Calculations with AM05, carried out in VASP, provided the density, mean nearest-neighbour distance and band gap of the 17 crystals that contain oxygen given in the table.

\begin{tabular}{lrrr}
\hline
crystal & density (g/cm³) & mean nearest-neighbour distance (Å) & band gap (eV) \\
\hline
BaZrO3 (I4/mcm) & 6.3 & 2.245 & 3.3 \\
Ba2ZrO4 (I4/mmm) & 6.1 & 2.243 & 3.0 \\
Ba2NbSnO6 (P4/mmm) & 6.8 & 2.225 & 0.0 \\
SrHf2SnO6 (P4/mmm) & 8.0 & 2.217 & 2.7 \\
Sc2CO (P-6m2) & 3.6 & 2.179 & 0.0 \\
Ba2ZrTiO6 (Fm-3m) & 6.2 & 2.174 & 2.3 \\
Ba3SrNb2O9 (P-3m1) & 5.8 & 2.170 & 3.0 \\
Zr3TiO8 (Pm-3m) & 6.0 & 2.141 & 1.7 \\
SnO2 (P4\_2/mnm) & 6.8 & 2.071 & 0.9 \\
SnAsO3 (Fm-3m) & 6.6 & 2.071 & 0.5 \\
VO2 (fluorite) & 5.3 & 2.034 & 0.0 \\
IrW2MoO8 (Cmm2) & 9.9 & 1.960 & 0.0 \\
Li2VBiO6 (R3) & 5.5 & 1.924 & 1.2 \\
HfTiSi2O8 (Cmmm) & 5.9 & 1.837 & 1.3 \\
GeO2 (P6\_222) & 3.5 & 1.734 & 3.3 \\
Ga2SiGeO7 (Cm) & 4.8 & 1.719 & 2.8 \\
HfSiO4 (I4\_1/amd) & 7.0 & 1.711 & 5.4 \\
\hline
\end{tabular}

The mean nearest-neighbour distance is largest for BaZrO3 (2.245 Å) and smallest for HfSiO4 (1.711 Å). The density does not follow the mean nearest-neighbour distance in any clear way for these crystals. For Sc2CO and Ba2ZrTiO6, nearly identical mean nearest-neighbour distances (2.179 Å vs 2.174 Å) are accompanied by distinctly different densities (3.6 g/cm³ vs 6.2 g/cm³). With AM05, band gaps are generally underestimated relative to measured values. From calculations of this kind it is not apparent whether all of these crystals can be made. Some of them exist only on paper.